## Computed density of states near the Fermi level and lattice parameter a for a set of crystals of space group P4/mmm

For 8 crystals of space group P4/mmm, the density of states near the Fermi level and lattice parameter a were calculated with rev-vdW-DF2 in Quantum ESPRESSO. The results follow.

| crystal | DOS within 0.2 eV of the Fermi level (states/eV per atom) | a (Å) |
|---|---|---|
| TaNbRu2 | 0.9 | 3.05 |
| TaNbMo2 | 0.6 | 3.21 |
| WGeO4 | 0.5 | 3.45 |
| ZnCu2WO4 | 0.5 | 3.86 |
| Cd4Se3S | 0.3 | 3.98 |
| LiInO2 | 0.1 | 3.78 |
| CdSiF6 | 0.1 | 4.01 |
| ZnCdO2 | 0.1 | 3.97 |

- Averaged over the 3 crystals that contain cadmium, the density of states near the Fermi level is 0.2 states/eV per atom. The remaining crystals average 0.5 states/eV per atom.
- Crystals with a higher density of states near the Fermi level tend to have a smaller lattice parameter a.
- Cd4Se3S and LiInO2 depart from this. Cd4Se3S has the higher density of states near the Fermi level (0.3 states/eV per atom against 0.1 states/eV per atom), yet its lattice parameter a is larger (3.98 Å against 3.78 Å).